GPAW was used with PBEsol to calculate the effective electron mass, minimum direct gap and formation energy of 9 crystals that contain titanium. The table gives the results.

```
crystal,structure,electron mass (mₑ),minimum direct gap (eV),formation energy (eV/atom)
CaTiMoO6,P312,2.375,2.801,-2.68
ZrHfTi2O8,I-4m2,1.249,3.514,-3.23
TiPdGe,half-Heusler,1.113,1.522,-0.67
ZrHfTiSiO8,P2,1.022,2.668,-3.12
NaTi2BiO6,I-42m,0.909,2.190,-2.45
CaTi2GeO6,Fm-3m,0.561,1.985,-2.61
HfTiPb2S6,Amm2,0.444,0.959,-0.96
BaMgZrTiO6,F-43m,0.347,1.526,-2.91
Mg2TiSnO6,P4/mmm,0.293,2.190,-2.06
```

The minimum direct gap tends to fall as the formation energy rises. It is mostly smaller where the formation energy is higher. NaTi2BiO6 and BaMgZrTiO6 break the tendency. With -2.45 eV/atom, the formation energy of NaTi2BiO6 is higher than the -2.91 eV/atom of BaMgZrTiO6. Its minimum direct gap, 2.190 eV, is larger than the 1.526 eV of BaMgZrTiO6.